Poisson's ratio, elastic constant C44 and minimum optical phonon frequency across crystals of space group I4/mmm

This table holds calculated values of the Poisson's ratio, elastic constant C44 and minimum optical phonon frequency for 9 crystals of space group I4/mmm. The calculations were done in the unnamed code at the PBEsol level.

| crystal | Poisson's ratio | C44 (GPa) | min. optical phonon at Γ (cm⁻¹) |
|---|---|---|---|
| LiHf2 | 0.234 | 44 | 127.32 |
| Ru8W | 0.271 | 244 | 123.11 |
| Ba8As4H2O | 0.283 | 14 | −148.66 |
| CoCu2 | 0.342 | 107 | 154.68 |
| AlCu8 | 0.343 | 92 | 143.55 |
| V8Au | 0.345 | 69 | 117.39 |
| Nb7Ru | 0.345 | 57 | 127.42 |
| Nb5W2 | 0.374 | 42 | 56.98 |
| TaV6 | 0.411 | 25 | 43.85 |

For the minimum optical phonon frequency, the two extremes are CoCu2, at 154.68 cm⁻¹, and Ba8As4H2O, at −148.66 cm⁻¹. Crystals with a higher minimum optical phonon frequency mostly have a higher elastic constant C44 as well, although this is a tendency rather than a strict rule. An exception appears with LiHf2 and V8Au. The elastic constant C44 of LiHf2 is lower (44 GPa, against 69 GPa for V8Au), even though LiHf2 has the higher minimum optical phonon frequency (127.32 cm⁻¹, against 117.39 cm⁻¹). A negative frequency in the table above marks an imaginary phonon mode. Whenever such a mode appears, we conclude that the structure is not stable in the form that was computed.